**Computed density and mean nearest-neighbour distance for a set of crystals of three elements**

Table 1 gives calculated values of density and mean nearest-neighbour distance for 13 crystals of three elements. The calculations used SevenNet-l3i5 and were run in SevenNet 0.13.0. The mean atomic mass is not a calculated result. It follows directly from the chemical formula.

| crystal | mean atomic mass (u) | density (g/cm³) | mean nearest-neighbour distance (Å) |
|---|---|---|---|
| ScTiC2 (R-3m) | 29.21 | 4.269 | 2.2158 |
| CoAs2O6 (P-31m) | 33.86 | 5.444 | 1.8965 |
| Zr3TiO8 (P-43m) | 37.46 | 5.506 | 2.0164 |
| SrZrO3 (Cmcm) | 45.37 | 5.237 | 2.2182 |
| Zr3HfO8 (P4/mmm) | 48.35 | 7.128 | 2.2183 |
| EuTiO3 (cubic perovskite) | 49.56 | 6.747 | 2.1312 |
| Mn3GaN (Pm-3m) | 49.71 | 7.655 | 2.0454 |
| Zn5TeS4 (I-4m2) | 58.27 | 4.401 | 2.4021 |
| Ga2AsP (P-4m2) | 61.34 | 4.607 | 2.4118 |
| Hf3TiB4 (Cmmm) | 78.32 | 9.645 | 2.3493 |
| LaAlSe3 (cubic perovskite) | 80.56 | 5.577 | 2.6700 |
| HfTa5N6 (P-31m) | 97.27 | 14.650 | 2.2437 |
| Hg2TeSe (R3m) | 151.94 | 7.429 | 2.7603 |

In most cases, a larger mean nearest-neighbour distance goes with a higher mean atomic mass. SrZrO3 runs against this tendency when compared with Mn3GaN. Its mean nearest-neighbour distance is larger, with 2.2182 Å as opposed to 2.0454 Å. Its mean atomic mass, however, is lower, with 45.37 u as opposed to 49.71 u.

A further exception is Ga2AsP, which has a larger mean nearest-neighbour distance than HfTa5N6 (2.4118 Å against 2.2437 Å). Its mean atomic mass, however, is lower, at 61.34 u against 97.27 u. The mean nearest-neighbour distance ranges from 1.8965 Å for CoAs2O6 to 2.7603 Å for Hg2TeSe.